# Calculated linear thermal expansion coefficient at 300 K, heat capacity at 300 K and minimum optical phonon frequency of crystals that contain germanium

For each of 9 crystals that contain germanium, the linear thermal expansion coefficient at 300 K, heat capacity at 300 K and minimum optical phonon frequency were calculated using PBEsol as implemented in VASP, and the results are collected in the following table.

| crystal | structure | linear thermal expansion at 300 K (×10⁻⁶/K) | isobaric heat capacity at 300 K (J/(K·mol of atoms)) | min. optical phonon at Γ (cm⁻¹) |
|---|---|---|---|---|
| Si2Ge | P3m1 | 3.34 | 21.1 | 73 |
| Hg2Ge | antifluorite | 23.01 | 26.0 | 66 |
| ZnCu2GeTe4 | I-42m | 8.17 | 24.1 | 51 |
| ZrHfGe2 | P4/mmm | 8.14 | 23.9 | 83 |
| SiGe2C | P-4m2 | 4.56 | 20.1 | 120 |
| ZnCu2GeSe4 | I-42m | 7.86 | 23.8 | 61 |
| GeO2 | I-42d | 3.59 | 17.8 | 140 |
| Mg2Ge | antifluorite | 15.39 | 23.6 | 217 |
| SiGeO4 | I4_1md | 5.07 | 15.9 | 185 |

Hg2Ge shows the largest linear thermal expansion coefficient at 300 K of all entries, 23.01 ×10⁻⁶/K. At the other end of the range lies Si2Ge, with 3.34 ×10⁻⁶/K. Crystals with a larger linear thermal expansion coefficient at 300 K generally also have a higher heat capacity at 300 K, although the trend is not without exceptions. The trend does not hold for SiGeO4 and Si2Ge. The linear thermal expansion coefficient at 300 K is larger for SiGeO4 (5.07 ×10⁻⁶/K) than for Si2Ge (3.34 ×10⁻⁶/K), but the heat capacity at 300 K of SiGeO4, 15.9 J/(K·mol of atoms), is lower than the 21.1 J/(K·mol of atoms) of Si2Ge. A mean linear thermal expansion coefficient at 300 K of 4.32 ×10⁻⁶/K is found for the 3 crystals that contain silicon, and a mean of 11.03 ×10⁻⁶/K for all others.